Values of density and mean nearest-neighbour distance for 9 crystals that contain molybdenum are given below. They were calculated with UPET 0.3.1 at the PET-OMAD-S level. Unlike the other columns, the mean atomic mass follows directly from the formula.

\begin{tabular}{lrrrr}
\hline
crystal & structure & density (g/cm³) & mean atomic mass (u) & mean nearest-neighbour distance (Å) \\
\hline
KNaCu2Mo2N4 & P-42m & 4.7 & 43.7 & 2.1596 \\
PtMo3 & Pm-3n & 13.2 & 120.7 & 2.5508 \\
Ta2Nb3MoC6 & P3m1 & 10.3 & 67.4 & 2.2033 \\
MoN & zinc blende & 7.5 & 55.0 & 1.9922 \\
KNa3Cu4Mo4N8 & I-4m2 & 4.8 & 42.9 & 2.1263 \\
W2MoSi4Ge2 & Imm2 & 9.6 & 80.1 & 2.5997 \\
MoO3 & Pnna & 4.4 & 36.0 & 1.7767 \\
CoNiMoSi6 & I4mm & 5.2 & 42.5 & 2.3207 \\
WMo3C4 & P6\_3/mmc & 10.5 & 65.0 & 2.1888 \\
\hline
\end{tabular}

A higher mean atomic mass tends to go with a larger mean nearest-neighbour distance. This is a tendency, not a strict rule. An exception: MoN has a higher mean atomic mass than CoNiMoSi6 (55.0 u against 42.5 u), yet its mean nearest-neighbour distance of 1.9922 Å is smaller than the 2.3207 Å of CoNiMoSi6. Of all crystals listed, W2MoSi4Ge2 has the largest mean nearest-neighbour distance (2.5997 Å) and MoO3 the smallest (1.7767 Å).